For 10 crystals of space group P4mm that contain selenium, the table gives volume per atom and formation energy. Everything in it was computed with LDA in VASP. The mean atomic mass doesn't come out of the calculations at all. It is fixed by the formula.

| crystal | volume per atom (Å³) | formation energy (eV/atom) | mean atomic mass (u) |
|---|---|---|---|
| Na2Cu2TeSe | 19.39 | -0.522 | 63 |
| ZrHfAs3Se | 18.44 | -0.993 | 96 |
| Zr2Ge2SeS | 17.66 | -1.250 | 73 |
| Na2Ag2TeSe | 21.95 | -0.551 | 78 |
| Ge2Sn2SeS | 21.34 | -0.080 | 82 |
| WSeO6 | 12.48 | -1.432 | 45 |
| Na2Li2TeSe | 21.01 | -1.102 | 44 |
| Ti2Ge2SeS | 15.55 | -0.969 | 59 |
| Hf2Ge2SeS | 17.21 | -1.146 | 102 |
| Na2Au2TeSe | 21.83 | -0.410 | 108 |

- At the top end for volume per atom is Na2Ag2TeSe with 21.95 Å³. At the bottom is WSeO6 with 12.48 Å³.
- As a rule, a higher formation energy goes along with a larger volume per atom in this table, though it doesn't hold for every pair.
- Ge2Sn2SeS doesn't fit that tendency. Its formation energy is higher than that of Na2Ag2TeSe (-0.080 eV/atom against -0.551 eV/atom), yet its volume per atom is smaller (21.34 Å³ against 21.95 Å³).
- Down one group of the periodic table, Na2Cu2TeSe 19.39 Å³, Na2Ag2TeSe 21.95 Å³, Na2Au2TeSe 21.83 Å³, the volume per atom neither rises nor falls consistently.